Films with (100) faces: mean nearest-neighbour distance, surface energy, ionisation energy and electron affinity

For 13 films with (100) faces I have computed the mean nearest-neighbour distance, surface energy, ionisation energy and electron affinity with PBEsol, using GPAW 26.7.0. The results are collected in the table below.

| crystal | crystal structure | film | mean nearest-neighbour distance (Å) | surface energy (J/m²) | ionisation energy (eV) | electron affinity (eV) |
|---|---|---|---|---|---|---|
| SnPb2Se3(100) | I4/mmm | 8.6 Å | 2.838 | 0.3 | 4.547 | 3.899 |
| BaClF(100) | P4/nmm | 10.9 Å | 2.748 | 0.5 | 6.083 | 1.091 |
| RbLiS(100) | P4/nmm | 10.9 Å | 2.689 | 0.4 | 3.925 | 1.651 |
| AlInTl2Se4(100) | I-42m | 12.0 Å | 2.656 | 0.2 | 5.654 | 4.920 |
| CdPb2S3(100) | Immm | 4.0 Å | 2.549 | 0.3 | 4.887 | 3.041 |
| Ga3SbAs2(100) | Imm2 | 8.3 Å | 2.483 | 0.6 | 4.840 | 4.024 |
| AlGaInAs3(100) | Imm2 | 8.2 Å | 2.481 | 0.7 | 5.024 | 4.104 |
| GaInSeS(100) | Pmn2_1 | 3.9 Å | 2.467 | 0.2 | 5.605 | 4.505 |
| ZrS2(100) | Pca2_1 | 6.4 Å | 2.414 | 1.1 | 4.261 | 3.135 |
| Cu2GeSe3(100) | Imm2 | 4.0 Å | 2.322 | 0.4 | 4.774 | 4.218 |
| MgZn4S5(100) | I-4 | 4.3 Å | 2.223 | 0.8 | 6.366 | 4.209 |
| GeO2(100) | rutile | 4.4 Å | 1.833 | 1.1 | 8.611 | 5.965 |
| SiGeO4(100) | Pmn2_1 | 8.4 Å | 1.762 | 2.3 | 6.890 | 5.816 |

- The largest mean nearest-neighbour distance in the table belongs to SnPb2Se3(100) and the smallest to SiGeO4(100).
- There is a tendency, though not a strict one, for the electron affinity to decrease as the mean nearest-neighbour distance increases.
- I note an exception in AlInTl2Se4(100) and ZrS2(100). Although AlInTl2Se4(100) has a larger mean nearest-neighbour distance (2.656 Å) than ZrS2(100) (2.414 Å), its electron affinity of 4.920 eV is larger than the 3.135 eV found for ZrS2(100).
- The mean nearest-neighbour distance hardly distinguishes RbLiS(100) from AlInTl2Se4(100), being 2.689 Å and 2.656 Å respectively. Their electron affinity does: 1.651 eV for RbLiS(100), 4.920 eV for AlInTl2Se4(100).